### Minimum direct gaps of crystals of three elements

For this exercise I calculated the minimum direct gaps of 15 crystals of three elements with PBEsol, running GPAW with local orbitals, and collected the results in the table below. Before these calculations, I relaxed the crystal structures with a different method, r2SCAN. The mean atomic mass column is taken from the formula, not from the calculations.

```
crystal           minimum direct gap (eV)  mean atomic mass (u)
AlAsS4 (I-4)                          1.8                  38.4
ScOF (P2_1/c)                         4.5                  26.7
Al4Sb3P (Pmm2)                        0.6                  63.0
YTeCl (P6_3mc)                        2.1                  84.0
TaTlS3 (Pnma)                         0.5                  96.3
K2PtCl4 (P4/mmm)                      1.7                  59.3
Ga2TeS2 (I4_1md)                      2.2                  66.2
Cd3SeS2 (Imm2)                        0.7                  80.1
Ca2ZnO3 (P-6m2)                       1.7                  32.3
Mg2ZnO3 (P-6m2)                       2.3                  27.0
MgPbS2 (P3m1)                         1.7                  73.9
RbInTe2 (I4/mcm)                      1.3                 113.9
In4AsP3 (Cm)                          0.3                  78.4
Li2HCl (R-3m)                         4.0                  12.6
ScTaO4 (I-4m2)                        2.8                  48.3
```

- Of all entries, ScOF has the largest minimum direct gap, at 4.5 eV, and In4AsP3 the smallest, at 0.3 eV.
- As a rule, where the minimum direct gap is larger, the mean atomic mass is lower.
- Compare YTeCl with Al4Sb3P: with minimum direct gap values of 2.1 eV and 0.6 eV, the minimum direct gap of YTeCl is larger. Its mean atomic mass, however, is higher, at 84.0 u against 63.0 u.
- If I take only the 4 crystals that contain oxygen, the mean minimum direct gap is 2.8 eV. Without them it is 1.5 eV.